Calculated band gap and surface energy for films with (001) faces that contain potassium

For 6 films with (001) faces that contain potassium, the band gap and surface energy were computed at the r2SCAN level with VASP. The values are given in the table.

| crystal | crystal structure | film | band gap (eV) | surface energy (J/m²) |
|---|---|---|---|---|
| K(001) | bcc | 10.4 Å | 0.000 | 0.12 |
| KSbS2(001) | C2/c | 11.7 Å | 1.645 | 0.16 |
| KHgSe(001) | C2/m | 21.7 Å | 1.014 | 0.17 |
| KHgS(001) | C2/m | 7.1 Å | 1.430 | 0.20 |
| KTcO4(001) | I4_1/a | 12.6 Å | 3.739 | 0.20 |
| KNaTe(001) | Pnma | 13.9 Å | 2.381 | 0.32 |

The largest band gap in the table was found for KTcO4(001), at 3.739 eV, and the smallest for K(001), at 0.000 eV. A higher surface energy was, as a rule, accompanied by a larger band gap. Against this tendency, the surface energy of KHgSe(001) (0.17 J/m²) exceeded that of KSbS2(001) (0.16 J/m²), while the band gap of KHgSe(001), at 1.014 eV, was smaller than that of KSbS2(001), at 1.645 eV.